Computed Poisson's ratio and maximum zone-centre phonon frequency without LO shift of crystals of three elements

The table gives Poisson's ratio and maximum zone-centre phonon frequency without LO shift of 14 crystals of three elements. These are calculated values, obtained with PET-MAD-S 1.6 in UPET.

| crystal | structure | Poisson's ratio | max. phonon at Γ, no LO shift (cm⁻¹) |
|---|---|---|---|
| Pd2GeSn | Pmn2_1 | 0.3603 | 213.8 |
| Zn3Cd5Te8 | Cm | 0.3248 | 183.1 |
| PdSnS | Pca2_1 | 0.2998 | 303.3 |
| In5SbP4 | Imm2 | 0.2968 | 327.7 |
| HfTi4N5 | Immm | 0.2472 | 583.7 |
| MgSiAs2 | R-3m | 0.2451 | 316.7 |
| HfTiN2 | C2/m | 0.2450 | 602.9 |
| NbSi3C4 | P3m1 | 0.2441 | 846.8 |
| Ga7AsP6 | R3m | 0.2377 | 382.8 |
| TiMoN2 | P-3m1 | 0.2354 | 553.1 |
| Ta2AlC | R-3m | 0.2322 | 639.6 |
| TiNbSi4 | Pmma | 0.2285 | 464.2 |
| YSc4N5 | Immm | 0.1718 | 642.6 |
| YSc4N5 | R-3m | 0.1692 | 645.6 |

Crystals with a higher Poisson's ratio mostly have a lower maximum zone-centre phonon frequency without LO shift. The trend fails for NbSi3C4 and TiNbSi4. Of the two, NbSi3C4 has the higher Poisson's ratio, at 0.2441 against 0.2285. Yet its maximum zone-centre phonon frequency without LO shift of 846.8 cm⁻¹ is higher than the 464.2 cm⁻¹ of TiNbSi4. MgSiAs2 (0.2451) and NbSi3C4 (0.2441) are close in Poisson's ratio. Their maximum zone-centre phonon frequency without LO shift values, 316.7 cm⁻¹ and 846.8 cm⁻¹, are well apart.